The following table gives calculated values of band gaps for 15 crystals that contain scandium. The calculations were carried out in SIESTA at the PBE level. The crystal structures were taken from an earlier relaxation with PBEsol. The mean atomic mass listed for each crystal follows from its formula alone and does not come from the calculations.

```
crystal,band gap (eV),mean atomic mass (u)
SrSc2HfO6 (R32),2.970,45
ScTaPb2O6 (Fm-3m),2.608,74
CaLaScO4 (I4mm),2.442,41
CuScO2 (P6_3/mmc),2.437,35
ScBiO3 (P3m1),1.400,60
ScGaHgO4 (R3m),1.105,54
Sr2ScNbO6 (P4/mmm),0.784,41
Sc2AlGaN4 (Imm2),0.727,30
ScAl2GaN4 (P4mm),0.727,28
Sc4PdPt3Sb4 (P-43m),0.482,113
Sc6GaN7 (C2/m),0.243,31
ScSe (rock salt),0.000,62
ScHf5 (P-62m),0.000,156
ScAl2BiN4 (R-3m),0.000,45
ScMnNi2P2 (Pmc2_1),0.000,47
```

Sorting the crystals by mean atomic mass does not bring their band gap into any recognizable order.

These results say nothing about whether all of the crystals can be made, and some of them have so far existed only on paper.